Results for crystals of space group P2/m that contain germanium: shear modulus, lattice parameter a and maximum zone-centre phonon frequency without LO shift

The table lists the shear modulus, lattice parameter a and maximum zone-centre phonon frequency without LO shift of 6 crystals of space group P2/m that contain germanium, all calculated with SevenNet-l3i5 in SevenNet 0.13.0.

```
crystal,shear modulus (GPa),a (Å),"max. phonon at Γ, no LO shift (cm⁻¹)"
Na3Co3GeO8,43.7,4.98,644.73
SiGe5,31.8,6.98,336.12
HfSiGe2O8,127.7,4.47,841.16
Ni2PtSi4Ge,41.2,4.97,386.32
Ge6Se5S,32.7,6.92,219.32
Si2GeSnO8,140.1,4.42,881.42
```

In most pairs of crystals, the one with the higher shear modulus also has the higher maximum zone-centre phonon frequency without LO shift. Compare Ge6Se5S and SiGe5: the shear modulus is 32.7 GPa for Ge6Se5S and 31.8 GPa for SiGe5, while the maximum zone-centre phonon frequency without LO shift is 219.32 cm⁻¹ and 336.12 cm⁻¹. Against the tendency, the maximum zone-centre phonon frequency without LO shift of Ge6Se5S is lower. The mean maximum zone-centre phonon frequency without LO shift is 789.10 cm⁻¹ for the 3 crystals that contain oxygen and 313.92 cm⁻¹ for the remaining ones.